## Computed gap between filled and empty levels and substitution energy for a set of point defects in crystals that contain lutetium

For 8 point defects in crystals that contain lutetium, the gap between filled and empty levels and substitution energy were calculated with PBE in CP2K 2026.2. The values are given below.

```
crystal    crystal structure                      defect  gap between filled and empty levels (eV)  substitution energy (eV)
LaLuO3                  P3m1  Hf-doped, cell of 30 atoms                                     0.290                     1.369
LuTaO4                  P2/c  Nb-doped, cell of 24 atoms                                     3.766                     1.015
LuSc2F9                 Cmmm  Al-doped, cell of 24 atoms                                     5.863                     2.238
Lu4P2S3                P-6m2  Si-doped, cell of 27 atoms                                     0.000                     1.656
NaLuS2                  R-3m   K-doped, cell of 28 atoms                                     2.394                     0.125
LuPO4               I4_1/amd   Y-doped, cell of 36 atoms                                     5.746                    -0.190
LaLuTa2O8                 C2  Hf-doped, cell of 24 atoms                                     0.000                     0.985
Lu2CdS4               spinel  Bi-doped, cell of 28 atoms                                     0.000                     2.080
```

No clear relation between the substitution energy and the gap between filled and empty levels is seen in this table. Split by whether they contain sulfur, the crystals give mean gaps between filled and empty levels of 0.798 eV (3 crystals) and 3.133 eV (the rest). Only neutral defects were considered, and atoms were taken as exchanged with the pure elements.